Using UPET with PET-OMAD-S, we obtained the heat capacity at 300 K and linear thermal expansion coefficient at 300 K of 12 crystals that contain nitrogen, listed below. Unlike the other columns, the mean atomic mass follows from the composition.

```
crystal            mean atomic mass (u)  isobaric heat capacity at 300 K (J/(K·mol of atoms))  linear thermal expansion at 300 K (×10⁻⁶/K)
B4PN3 (Cm)                         14.5                                                  11.3                                            3
HfTi2CN2 (I4/mmm)                  52.4                                                  18.9                                            7
AlBN2 (Cm)                         16.5                                                  13.1                                            4
Sr2NCl (R-3m)                      56.2                                                  23.8                                           18
TiAlN2 (P4/mmm)                    25.7                                                  17.8                                            6
ZnGeN2 (R3m)                       41.5                                                  18.5                                            5
HfTaCN (P4/mmm)                    96.4                                                  19.2                                            6
YScN2 (R3m)                        40.5                                                  19.6                                            3
TiAlN2 (I-42d)                     25.7                                                  17.6                                            3
CdCN2 (R-3m)                       38.1                                                  17.9                                           10
TaV2N3 (R32)                       54.1                                                  17.9                                            5
AlB2N3 (P3m1)                      15.1                                                  11.7                                            3
```

The mean atomic mass and the heat capacity at 300 K broadly rise together: where the mean atomic mass is higher, the heat capacity at 300 K is mostly higher. Compare TaV2N3 and YScN2: the mean atomic mass is higher for TaV2N3 (54.1 u against 40.5 u), while the heat capacity at 300 K of TaV2N3 is lower (17.9 J/(K·mol of atoms) against 19.6 J/(K·mol of atoms)). Sr2NCl shows the highest heat capacity at 300 K in the table, at 23.8 J/(K·mol of atoms), while B4PN3 shows the lowest, at 11.3 J/(K·mol of atoms). For the 3 crystals that contain boron, the heat capacity at 300 K averages 12.0 J/(K·mol of atoms). The other crystals average 19.0 J/(K·mol of atoms).